Listed below are 8 point defects in crystals that contain oxygen with their maximum atomic spin moment and gap between filled and empty levels, as computed with PBE in VASP. The crystal structures were relaxed beforehand with r2SCAN, a different method from the one used for these values.

```
crystal,crystal structure,defect,max. spin moment of an atom (μB),gap between filled and empty levels (eV)
TaNb2VO10,Amm2,25% Ti,0.21,0.44
GaBO3,R-3c,"B vacancy, cell of 39 atoms",0.71,0.24
ScInSi2O7,C2,"In interstitial, cell of 34 atoms",0.17,0.25
YNbO4,P2/c,"Zr-doped, cell of 24 atoms",0.59,0.11
GeO2,P4_2/mnm,"Ge vacancy, cell of 47 atoms",0.41,0.00
ZrGeO4,P4/nbm,"In-doped, cell of 24 atoms",0.10,0.00
ZrHfO4,I4_1/a,6.25% N,0.51,1.19
TeO2,P4_12_12,"F interstitial, cell of 25 atoms",0.21,0.00
```

Among the crystals listed, the maximum atomic spin moment gives no clear indication of the gap between filled and empty levels.